### Computed elastic constant C13 and longitudinal speed of sound of selected crystals that contain niobium

For 7 crystals that contain niobium, the elastic constant C13 and longitudinal speed of sound were calculated in UPET 0.3.1 with PET-OMat-S. The results are tabulated here.

```
crystal     structure  C13 (GPa)  longitudinal speed of sound (km/s)
NbAs           I4_1md        108                                 5.9
ZrNb3Mo2C3       P3m1        129                                 6.3
TiNbWC2           R3m        151                                 6.5
NbCoSi          P-62m        168                                 6.6
ZrTaNb2N4        P4mm        152                                 6.7
TaNbC2           R-3m        209                                 7.0
NbMoN2       P6_3/mmc        175                                 8.6
```

For NbMoN2 the longitudinal speed of sound is 8.6 km/s, the highest longitudinal speed of sound listed. For NbAs it is 5.9 km/s, the lowest longitudinal speed of sound listed. Where the elastic constant C13 is higher, the longitudinal speed of sound is usually higher too. One case against the trend: for NbCoSi the elastic constant C13 is 168 GPa and the longitudinal speed of sound is 6.6 km/s, for ZrTaNb2N4 the elastic constant C13 is 152 GPa and the longitudinal speed of sound is 6.7 km/s. The higher elastic constant C13 here comes with the lower longitudinal speed of sound.